Calculated work function and density of states near the Fermi level of films with (100) faces

For 9 films with (100) faces, the work function and density of states near the Fermi level were calculated with optB88-vdW in CP2K 2026.2, and the results are collected in the following table. The structures used here had previously been relaxed with r2SCAN.

| crystal | crystal structure | film | work function (eV) | DOS within 0.2 eV of the Fermi level (states/eV per atom) |
|---|---|---|---|---|
| RuB2(100) | Pmmn | 8.6 Å | 5.3 | 0.29 |
| WSiGe(100) | I4mm | 8.1 Å | 4.9 | 0.54 |
| TaWN2(100) | Imm2 | 7.2 Å | 4.8 | 0.46 |
| NiSi(100) | Pmmn | 4.4 Å | 4.7 | 0.34 |
| W5Mo(100) | C2/m | 18.9 Å | 4.4 | 0.74 |
| Nb2Mo3(100) | C2/m | 13.0 Å | 4.3 | 0.74 |
| Ta8Pt(100) | I4/mmm | 14.4 Å | 4.2 | 0.93 |
| SrPd2Ge2(100) | I4/mmm | 6.6 Å | 3.8 | 0.54 |
| Nb2C(100) | Pnma | 5.4 Å | 3.6 | 1.03 |

The work function tends to be smaller where the density of states near the Fermi level is higher. The tendency does not hold for WSiGe(100) and NiSi(100). Here WSiGe(100) has the higher density of states near the Fermi level (0.54 states/eV per atom, against 0.34 states/eV per atom for NiSi(100)), but its work function, 4.9 eV, is larger than the 4.7 eV found for NiSi(100). At one end of the range lies Nb2C(100), with a density of states near the Fermi level of 1.03 states/eV per atom, and at the other end lies RuB2(100), with a density of states near the Fermi level of 0.29 states/eV per atom.